The table holds densities of states near the Fermi level for 10 crystals that contain selenium. The values come from WC calculations run in GPAW 26.7.0. Relaxation of the structures was done first, with PBEsol. The formula alone determines the mean atomic mass given in the table.

| crystal | DOS within 0.2 eV of the Fermi level (states/eV per atom) | mean atomic mass (u) |
|---|---|---|
| MgHgSe2 (P-6m2) | 0.099 | 95.71 |
| Y3AsSe3 (R3m) | 0.837 | 82.65 |
| Ba2NiPtSe6 (P-3m1) | 0.397 | 100.23 |
| NbPSe (Immm) | 0.473 | 67.62 |
| V2SeO2 (I4_1md) | 0.804 | 42.57 |
| InSbSe3 (R3m) | 0.416 | 94.70 |
| LiFeSe2 (I4_1/amd) | 0.963 | 55.18 |
| HfTiSe4 (Cmmm) | 0.149 | 90.37 |
| HfSnSe4 (Cmmm) | 0.190 | 102.18 |
| VAuSeO (Pmm2) | 0.591 | 85.72 |

Density of states near the Fermi level ranges from 0.099 states/eV per atom for MgHgSe2 to 0.963 states/eV per atom for LiFeSe2. On the whole, as density of states near the Fermi level rises, mean atomic mass falls, with some departures. Ba2NiPtSe6 and HfTiSe4 do not fit. The density of states near the Fermi level is higher for Ba2NiPtSe6 (0.397 states/eV per atom against 0.149 states/eV per atom), while the mean atomic mass of Ba2NiPtSe6 is higher (100.23 u against 90.37 u). Likewise, HfSnSe4 and MgHgSe2 do not follow the trend. Of the two, HfSnSe4 has the higher density of states near the Fermi level (0.190 states/eV per atom against 0.099 states/eV per atom), while its mean atomic mass, 102.18 u, is higher than the 95.71 u of MgHgSe2.